Mean nearest-neighbour distance, band gap and density of crystals of space group C2/c

The following table holds calculated values. It gives the mean nearest-neighbour distance, band gap and density for 15 crystals of space group C2/c. The calculations used WC in SIESTA 5.4.2. The formula of each crystal gives its mean atomic mass. No calculation is involved in that value.

| crystal | mean atomic mass (u) | mean nearest-neighbour distance (Å) | band gap (eV) | density (g/cm³) |
|---|---|---|---|---|
| ZrSiGe | 63.98 | 2.69 | 0.0 | 6.20 |
| MgZn2 | 51.69 | 2.73 | 0.0 | 5.46 |
| TiSiGe | 49.53 | 2.57 | 0.0 | 5.54 |
| HfSiGe | 93.07 | 2.67 | 0.0 | 9.27 |
| BaSe2 | 98.42 | 2.76 | 0.4 | 5.07 |
| BaS2 | 67.15 | 2.48 | 1.2 | 3.90 |
| VPO5 | 23.13 | 1.62 | 1.3 | 3.41 |
| ScInN2 | 46.95 | 2.24 | 1.6 | 6.45 |
| BaC2 | 53.78 | 1.84 | 1.9 | 3.96 |
| Li2PbO2 | 50.62 | 1.93 | 2.3 | 5.75 |
| CaO2 | 24.03 | 1.79 | 2.8 | 3.27 |
| NbPO5 | 29.12 | 1.66 | 2.8 | 3.79 |
| Ta2O5 | 63.13 | 1.89 | 3.1 | 8.85 |
| LiNbO3 | 29.57 | 1.95 | 3.5 | 4.07 |
| LuTaO4 | 69.99 | 1.96 | 3.9 | 9.92 |

As a rule, a larger band gap goes with a smaller mean nearest-neighbour distance in this table. LuTaO4 and VPO5 form an exception. LuTaO4 has the larger band gap of the two, with 3.9 eV against 1.3 eV. Its mean nearest-neighbour distance, however, is larger, with 1.96 Å against 1.62 Å. The mean band gap is 2.8 eV for the 7 crystals that contain oxygen. It is 0.6 eV for all other crystals.

WC usually gives band gaps that are smaller than those measured.